The table lists the band gaps of 11 crystals that contain nitrogen, calculated with r2SCANh in the unnamed code. Relaxation of the crystal structures was done first, with r2SCAN. Unlike the other columns, the mean atomic mass follows directly from the formula.

\begin{tabular}{lrr}
\hline
crystal & mean atomic mass (u) & band gap (eV) \\
\hline
Sc3Al2N5 (I4/mmm) & 25.89 & 1.32 \\
YAl4N5 (C2/m) & 26.69 & 2.98 \\
Sc3AlGaN5 (Cmcm) & 30.16 & 1.40 \\
YSc4N5 (C2/m) & 33.88 & 0.96 \\
Sc3Ga2N5 (I4/mmm) & 34.43 & 1.48 \\
InAlN2 (P-4m2) & 42.45 & 2.19 \\
Zr3Ge3N8 (R-3m) & 43.12 & 2.24 \\
YGa4N5 (C2/m) & 43.78 & 2.60 \\
Ge3Sn3N8 (R-3m) & 49.01 & 2.01 \\
Ga2In3N5 (Imm2) & 55.39 & 1.06 \\
YIn4N5 (C2/m) & 61.82 & 1.40 \\
\hline
\end{tabular}

Sorting the table by mean atomic mass leaves the band gap without a clear pattern. YAl4N5 has the largest band gap in the table (2.98 eV). The smallest belongs to YSc4N5 (0.96 eV). A mean band gap of 1.29 eV holds for the 4 crystals that contain scandium, and one of 2.07 eV for the others. With one element replaced by the next in its group, the band gap drops each time: YAl4N5 2.98 eV, YGa4N5 2.60 eV, YIn4N5 1.40 eV.